# Table of maximum atomic spin moment, band gap on the k-point mesh and volume per atom for crystals of four elements

Here we look at 10 crystals of four elements. Their maximum atomic spin moment, band gap on the k-point mesh and volume per atom were calculated in VASP with PBE+U, and the table below shows the results. Gaps under 0.1 eV are given as zero.

| crystal | structure | max. spin moment of an atom (μB) | gap on the k-point mesh (eV) | volume per atom (Å³) |
|---|---|---|---|---|
| RbK3Ni2O4 | Cccm | 1.7 | 1.21 | 18.3 |
| Rb3CoNiO4 | Cmcm | 1.8 | 1.99 | 18.5 |
| RbSrCrO3 | Cmce | 2.8 | 1.75 | 17.5 |
| CsCrCuF6 | C2/c | 2.9 | 0.32 | 16.2 |
| CsRbCr2F8 | Pmmn | 2.9 | 3.32 | 16.5 |
| KCrSi3O8 | P-1 | 2.9 | 2.73 | 13.2 |
| BaLuMn2O6 | Cmmm | 3.6 | 0.00 | 11.8 |
| Hf2MnCdO6 | Pmc2_1 | 4.6 | 2.64 | 12.4 |
| Li2Ta2MnO7 | Cmcm | 4.6 | 2.56 | 11.6 |
| BaCa3Mn4F16 | Cm | 4.7 | 3.44 | 15.2 |

As for the maximum atomic spin moment, the two ends of the range are marked by BaCa3Mn4F16 with 4.7 μB and by RbK3Ni2O4 with 1.7 μB. As a rule, though not without exceptions, the crystals whose volume per atom is larger are those whose maximum atomic spin moment is smaller.

You can see an exception in BaCa3Mn4F16 and BaLuMn2O6: BaCa3Mn4F16 has the larger volume per atom of the two, 15.2 Å³ compared with 11.8 Å³, and still its maximum atomic spin moment (4.7 μB) is larger than that of BaLuMn2O6 (3.6 μB). The 4 crystals that contain manganese have a mean maximum atomic spin moment of 4.4 μB, while the others average 2.5 μB.